Calculated formation energy and Fermi velocity of crystals of space group P3m1

For 9 crystals of space group P3m1, the formation energy and Fermi velocity were calculated in the unnamed plane-wave code with r2SCAN, and the table collects the results.

```
crystal   formation energy (eV/atom)  mean Fermi velocity (×10⁵ m/s)
NbWMo                        −0.0737                           8.083
AlCuAgIr                     −0.1376                           7.075
NbWSiC                       −0.1487                           3.019
TaWN                         −0.3706                           6.297
ZrWC                         −0.4170                           2.204
NbMoN                        −0.5137                           5.698
TaAlCN                       −0.6424                           2.668
HfWCN                        −0.6872                           3.622
MgVN2                        −0.9625                           1.205
```

As a tendency, crystals with a higher formation energy also showed a higher Fermi velocity. This did not hold for ZrWC and HfWCN. ZrWC had a higher formation energy (−0.4170 eV/atom, against −0.6872 eV/atom for HfWCN), and yet its Fermi velocity was lower: 2.204 ×10⁵ m/s against 3.622 ×10⁵ m/s. Averaged over the 5 crystals that contain nitrogen, the formation energy was −0.6353 eV/atom, compared with −0.1943 eV/atom for the others. NbWMo had the highest formation energy, −0.0737 eV/atom, and MgVN2 the lowest, −0.9625 eV/atom.